### Crystals of space group I4_1/a: volume per atom, band gap and lattice parameter c

The table lists the volume per atom, band gap and lattice parameter c of 6 crystals of space group I4_1/a, all calculated with TM in VASP 6.6.1.

| crystal | volume per atom (Å³) | band gap (eV) | c (Å) |
|---|---|---|---|
| LaNbSe4 | 28.11 | 0.90 | 15.085 |
| AuSn4 | 24.76 | 0.00 | 12.998 |
| LaNbS4 | 24.58 | 1.41 | 14.400 |
| LuNbS4 | 21.80 | 0.75 | 13.606 |
| LaNbO4 | 14.01 | 4.25 | 11.563 |
| ZrHfO4 | 11.15 | 4.35 | 10.402 |

- Sorting the table by volume per atom shows the lattice parameter c increasing for the most part.
- A departure from this is found for AuSn4 and LaNbS4. Although the volume per atom of AuSn4 is larger (24.76 Å³ versus 24.58 Å³), its lattice parameter c is smaller (12.998 Å versus 14.400 Å).
- LaNbSe4 shows the largest volume per atom in the table (28.11 Å³), ZrHfO4 the smallest (11.15 Å³).